For 8 crystals of space group P3m1, we report the mean nearest-neighbour distance and density as obtained from calculations with optB86b-vdW, run in VASP 6.6.1. The mean atomic mass in the table is not a result of the calculations but follows directly from the chemical formula.

\begin{tabular}{lrrr}
\hline
crystal & mean nearest-neighbour distance (Å) & mean atomic mass (u) & density (g/cm³) \\
\hline
Pt3TeSe5 & 2.57 & 123 & 9.628 \\
Cd2HgSeS2 & 2.58 & 95 & 5.848 \\
Ti3Al2W3C4 & 2.23 & 66 & 9.049 \\
Ti2Cu3Ag & 2.66 & 66 & 7.626 \\
AlRu & 2.58 & 64 & 7.418 \\
ZrTiSe2S2 & 2.54 & 60 & 4.539 \\
AlAgS2 & 2.41 & 50 & 4.521 \\
InAlN2 & 1.96 & 42 & 5.393 \\
\hline
\end{tabular}

Looking at the density and the mean atomic mass side by side, the two tend to increase together: a higher density mostly comes with a higher mean atomic mass. An example that runs the other way is Ti3Al2W3C4, whose density of 9.049 g/cm³ is higher than the 5.848 g/cm³ of Cd2HgSeS2, while its mean atomic mass, 66 u, is lower than the 95 u found for Cd2HgSeS2. The atoms of Cd2HgSeS2 occupy more room than those of Ti3Al2W3C4, at 26.903 Å³ against 12.189 Å³ per atom. This is the entire reason why Cd2HgSeS2 is the less dense crystal even though its atoms are heavier, because density is the mean atomic mass divided by the volume per atom. The density ranges from 4.521 g/cm³ for AlAgS2 up to 9.628 g/cm³ for Pt3TeSe5. These results do not establish that all of the crystals can be made. Some of them exist only on paper.